Selenium-doped crystals that contain sulfur: distance to the site's neighbours and change in volume per atom

We calculated the distance to the site's neighbours and change in volume per atom of 8 selenium-doped crystals that contain sulfur with PET-MAD-S 1.6+D3(BJ), using UPET 0.3.1. The results are given in the table.

<table>
<tr><th>crystal</th><th>crystal structure</th><th>defect</th><th>mean distance to neighbours (Å)</th><th>change in volume (%)</th></tr>
<tr><td>WMoTe2S2</td><td>P3m1</td><td>Se-doped, cell of 24 atoms</td><td>2.5465</td><td>1.19</td></tr>
<tr><td>ZrSnS4</td><td>P2/m</td><td>Se-doped, cell of 24 atoms</td><td>2.7015</td><td>0.82</td></tr>
<tr><td>TiS2</td><td>CdI2 type</td><td>Se-doped, cell of 27 atoms</td><td>2.5401</td><td>0.80</td></tr>
<tr><td>Bi2Te2S</td><td>R-3m</td><td>Se-doped, cell of 35 atoms</td><td>2.8499</td><td>-0.57</td></tr>
<tr><td>MoS2</td><td>P6_3/mmc</td><td>Se-doped, cell of 24 atoms</td><td>2.5084</td><td>0.87</td></tr>
<tr><td>WMoS4</td><td>P-6m2</td><td>Se-doped, cell of 24 atoms</td><td>2.5258</td><td>0.91</td></tr>
<tr><td>MoTeS</td><td>P-3m1</td><td>Se-doped, cell of 24 atoms</td><td>2.5112</td><td>-1.34</td></tr>
<tr><td>Ag3PS4</td><td>Pmn2_1</td><td>Se-doped, cell of 32 atoms</td><td>2.2042</td><td>0.90</td></tr>
</table>

- The change in volume per atom ranges from -1.34 % for Se-doped MoTeS to 1.19 % for Se-doped WMoTe2S2.
- Across the table, the change in volume per atom does not predict the distance to the site's neighbours in any clear way.
- Crystals that contain tellurium (3 of them) have a mean change in volume per atom of -0.24 %, compared with 0.86 % for the others.